Below are 8 crystals that contain indium. We calculated their longitudinal speed of sound, minimum optical phonon frequency and Poisson's ratio with PET-OMAD-S, using UPET. No calculation is needed for the mean atomic mass. The formula gives it.

| crystal | structure | mean atomic mass (u) | longitudinal speed of sound (km/s) | min. optical phonon at Γ (cm⁻¹) | Poisson's ratio |
|---|---|---|---|---|---|
| LuScInN3 | Imm2 | 62.8 | 6.419 | 119 | 0.2463 |
| LaSc4InN6 | C2/m | 43.1 | 6.948 | 78 | 0.2708 |
| Sc3GaIn2N6 | P3m1 | 43.2 | 7.317 | 75 | 0.2528 |
| Ga2InP3 | Imm2 | 57.9 | 5.275 | 71 | 0.2827 |
| GaIn2P3 | P3m1 | 65.4 | 4.964 | 49 | 0.2889 |
| InCuAu2Bi | P3m1 | 156.3 | 2.836 | 48 | 0.4458 |
| Ga3InSb3P | R3m | 90.0 | 3.995 | 46 | 0.2904 |
| Al3GaIn4N8 | P3m1 | 45.1 | 6.602 | 43 | 0.3066 |

As a rule, a higher minimum optical phonon frequency comes with a lower Poisson's ratio. There may be exceptions. Take LaSc4InN6 and Sc3GaIn2N6. The minimum optical phonon frequency of LaSc4InN6 is higher (78 cm⁻¹ vs. 75 cm⁻¹), but its Poisson's ratio is higher (0.2708 vs. 0.2528). This goes against the trend. Split the table into two groups. The 3 crystals that contain scandium have a mean Poisson's ratio of 0.2566. The rest have a mean of 0.3229.